### Band gaps of crystals that contain nitrogen

The table below lists the band gaps of 10 crystals that contain nitrogen, as calculated with G0W0@PBE in VASP 6.6.1. The crystal structures used in these calculations had previously been relaxed with PBEsol. The column for mean atomic mass follows from the formula of each crystal and does not depend on the calculations.

```json
[
  {"crystal": "GaN", "structure": "rock salt", "mean atomic mass (u)": 41.9, "band gap (eV)": 1.6},
  {"crystal": "NbNO", "structure": "I4_1md", "mean atomic mass (u)": 41.0, "band gap (eV)": 1.8},
  {"crystal": "BC2N", "structure": "Pmm2", "mean atomic mass (u)": 12.2, "band gap (eV)": 3.0},
  {"crystal": "ScAl2Ga3N6", "structure": "P31m", "mean atomic mass (u)": 32.7, "band gap (eV)": 3.9},
  {"crystal": "Al2GaN3", "structure": "Immm", "mean atomic mass (u)": 27.6, "band gap (eV)": 4.1},
  {"crystal": "YSc2GaN4", "structure": "Pmmm", "mean atomic mass (u)": 38.1, "band gap (eV)": 1.3},
  {"crystal": "Li2CN2", "structure": "I4/mmm", "mean atomic mass (u)": 10.8, "band gap (eV)": 5.9},
  {"crystal": "SiGeN2O", "structure": "Cm", "mean atomic mass (u)": 28.9, "band gap (eV)": 5.7},
  {"crystal": "YSc2InN4", "structure": "P4mm", "mean atomic mass (u)": 43.7, "band gap (eV)": 1.1},
  {"crystal": "Al2GaInN4", "structure": "P2/m", "mean atomic mass (u)": 36.8, "band gap (eV)": 2.4}
]
```

Of all the entries, Li2CN2 shows the largest band gap (5.9 eV) and YSc2InN4 the smallest (1.1 eV). As a rule, those crystals whose band gap is larger have a mean atomic mass that is lower. Not every pair follows the trend. SiGeN2O, whose band gap is larger than that of BC2N (5.7 eV versus 3.0 eV), has a mean atomic mass of 28.9 u, which is higher than the 12.2 u found for BC2N.